**Table of electron mean free path at 300 K, density of states near the Fermi level and density for crystals of two elements**

For 20 crystals of two elements, we calculated the electron mean free path at 300 K, density of states near the Fermi level and density with PBEsol, using the unnamed code. The results are collected in the table. The column with the mean atomic mass was not calculated in the simulations but taken from the formula of each crystal.

| crystal | mean atomic mass (u) | electron mean free path at 300 K (nm) | DOS within 0.2 eV of the Fermi level (states/eV per atom) | density (g/cm³) |
|---|---|---|---|---|
| NbW7 (Im-3m) | 172.5 | 22.39 | 0.4 | 18.06 |
| Pt3Rh (P4/mmm) | 172.0 | 4.52 | 1.9 | 19.49 |
| SrPt2 (cubic Laves) | 159.3 | 5.49 | 0.7 | 13.62 |
| LiPt2 (cubic Laves) | 132.4 | 8.36 | 0.4 | 13.30 |
| HfGe (Cmcm) | 125.6 | 10.27 | 0.3 | 11.73 |
| Ga2Pt (antifluorite) | 111.5 | 7.76 | 0.4 | 10.72 |
| WC (WC type) | 97.9 | 25.12 | 0.1 | 15.81 |
| Cu3Au (Pmm2) | 96.9 | 25.64 | 0.3 | 12.43 |
| ScAg2 (I4/mmm) | 86.9 | 18.96 | 0.4 | 8.01 |
| NiRu (P4/nmm) | 79.9 | 5.32 | 1.3 | 11.09 |
| Mo3N (P6_322) | 75.5 | 2.38 | 0.7 | 9.71 |
| NbNi3 (P6_3/mmc) | 67.2 | 8.54 | 0.6 | 9.39 |
| TiGe2 (P6_222) | 64.4 | 7.56 | 0.4 | 6.91 |
| Ti5Cu3 (P4/mmm) | 53.7 | 4.92 | 0.8 | 6.11 |
| SnP3 (R-3m) | 52.9 | 8.92 | 0.2 | 4.36 |
| Ti6O (P-31m) | 43.3 | 3.19 | 0.8 | 4.86 |
| Sc6O (P-31m) | 40.8 | 2.19 | 1.5 | 3.37 |
| Al6Ag (R-3) | 38.5 | 12.84 | 0.4 | 3.92 |
| Ti3N2 (R-3m) | 34.3 | 4.94 | 0.5 | 5.21 |
| BeNi (CsCl type) | 33.9 | 15.83 | 0.5 | 6.52 |

As a tendency, a crystal with a higher density of states near the Fermi level has a shorter electron mean free path at 300 K. NbW7 and SnP3 go against this tendency. The density of states near the Fermi level is 0.4 states/eV per atom for NbW7 and 0.2 states/eV per atom for SnP3, so it is higher for NbW7, but the electron mean free path at 300 K of NbW7 is longer: 22.39 nm compared with 8.92 nm. Of all crystals in the table, Cu3Au has the longest electron mean free path at 300 K (25.64 nm), and Sc6O has the shortest electron mean free path at 300 K (2.19 nm).